### Mean nearest-neighbour distance, density, density of states near the Fermi level and Young's modulus of crystals that contain vanadium

The mean nearest-neighbour distance, density, density of states near the Fermi level and Young's modulus of 13 crystals that contain vanadium are shown below. They were computed with the unnamed code at the HSE06 level.

| crystal | structure | mean nearest-neighbour distance (Å) | density (g/cm³) | DOS within 0.2 eV of the Fermi level (states/eV per atom) | Young's modulus (GPa) |
|---|---|---|---|---|---|
| V6CN2 | P-31m | 1.972 | 6.23 | 0.34 | 391 |
| V3MoN4 | P-6m2 | 2.063 | 7.29 | 0.20 | 706 |
| TaV2N3 | R32 | 2.087 | 9.80 | 0.04 | 656 |
| Ti2VC3 | P-3m1 | 2.108 | 5.33 | 0.25 | 545 |
| VMo2N3 | R32 | 2.108 | 8.43 | 0.39 | 584 |
| VMo3N4 | P-3m1 | 2.119 | 8.67 | 0.30 | 633 |
| VW2N3 | R32 | 2.121 | 13.44 | 0.41 | 592 |
| ZrV3C4 | Pm-3m | 2.138 | 6.21 | 0.40 | 513 |
| V2FeMo | Heusler | 2.546 | 8.29 | 0.24 | 326 |
| VMoSi4 | C2/m | 2.553 | 5.58 | 0.28 | 391 |
| VMo | CsCl type | 2.634 | 8.67 | 0.55 | 125 |
| VRh3 | Cu3Au type | 2.653 | 11.31 | 0.38 | 458 |
| NbVMo2 | P4/mmm | 2.709 | 9.11 | 0.57 | 174 |

The Young's modulus and the mean nearest-neighbour distance tend to move in opposite directions. A higher Young's modulus usually goes with a smaller mean nearest-neighbour distance. VW2N3 and V6CN2 are an exception. VW2N3 has the higher Young's modulus (592 GPa against 391 GPa). Yet its mean nearest-neighbour distance is larger, at 2.121 Å against 1.972 Å. The lowest Young's modulus is found for VMo, with 125 GPa. The highest is found for V3MoN4, with 706 GPa.